Computed maximum atomic spin moment and volume per atom in crystals with the half-Heusler structure

For this exercise I calculated the maximum atomic spin moment and volume per atom of 6 crystals with the half-Heusler structure with AM05, running VASP, and collected the results in the table below. The mean atomic mass in the table is not a result of the calculations. It follows from the formula alone.

```
crystal  mean atomic mass (u)  max. spin moment of an atom (μB)  volume per atom (Å³)
PtReSb                    168                             0.898                  19.3
MnPtSb                    124                             3.768                  19.2
FeNiSb                     79                             2.869                  15.9
MnNiSb                     78                             3.583                  16.4
NiMoSi                     61                             0.892                  14.1
VNiSi                      46                             0.720                  13.2
```

The largest maximum atomic spin moment in the table belongs to MnPtSb (3.768 μB), the smallest to VNiSi (0.720 μB). As a rule, where the maximum atomic spin moment is larger, the volume per atom is larger too. Among the exceptions I count MnNiSb and PtReSb. Here the crystal with the larger maximum atomic spin moment, MnNiSb (3.583 μB against 0.898 μB), has the smaller volume per atom (16.4 Å³ against 19.3 Å³).